### Point defects in crystals that contain arsenic compared by outward shift of the neighbours, defect formation energy and maximum shift of a host atom

The outward shift of the neighbours, defect formation energy and maximum shift of a host atom shown here were calculated for 10 point defects in crystals that contain arsenic with UPET at the PET-OMat-S level.

| crystal | crystal structure | defect | mean outward shift of neighbours (Å) | defect formation energy (eV) | max. shift of a host atom (Å) |
|---|---|---|---|---|---|
| Ca3In2As4 | Pnnm | In-on-As antisite (6-fold site), cell of 36 atoms | 0.136 | 2.193 | 0.4 |
| Ca2AsCl | P3m1 | Cl-on-As antisite, +1.5% biaxial strain in the (0001) plane, cell of 36 atoms | 0.089 | -0.218 | 0.2 |
| BeGeAsP | R3m | As-on-Ge antisite, cell of 28 atoms | 0.044 | 0.933 | 0.0 |
| NaZnAs | P4/nmm | Zn vacancy, cell of 23 atoms | 0.007 | 1.239 | 0.1 |
| Ni2AsP | C2/m | Ni vacancy (next to 2 As, 2 Ni and 4 P), cell of 31 atoms | -0.062 | 1.052 | 0.2 |
| Mg3As2 | P4_2/nmc | As vacancy (site 1 of 3), cell of 39 atoms | -0.081 | 1.653 | 0.1 |
| Tl3AsSe2S | Cm | S-on-Se antisite, cell of 28 atoms | -0.093 | 0.010 | 0.1 |
| Ga3In3SbAs5 | P3m1 | Ga vacancy (site 1 of 3), cell of 35 atoms | -0.108 | 2.805 | 0.4 |
| Ga3InAsP3 | P3m1 | As vacancy, cell of 31 atoms | -0.121 | 2.921 | 0.2 |
| Ga2In3As2P3 | R3m | Ga-on-In antisite (next to 3 As and 1 P), cell of 30 atoms | -0.140 | -0.408 | 0.2 |

At 0.136 Å, the outward shift of the neighbours of the In-on-As antisite in Ca3In2As4 is the largest in the table. At -0.140 Å, that of the Ga-on-In antisite in Ga2In3As2P3 is the smallest. Outward shift of the neighbours and maximum shift of a host atom do not appear to be linked in any clear way here. Splitting the table by whether the crystals contain gallium gives a mean outward shift of the neighbours of -0.123 Å for those 3 and 0.006 Å for the others.

The energies refer to neutral defects and to atoms taken from or returned to the pure elements.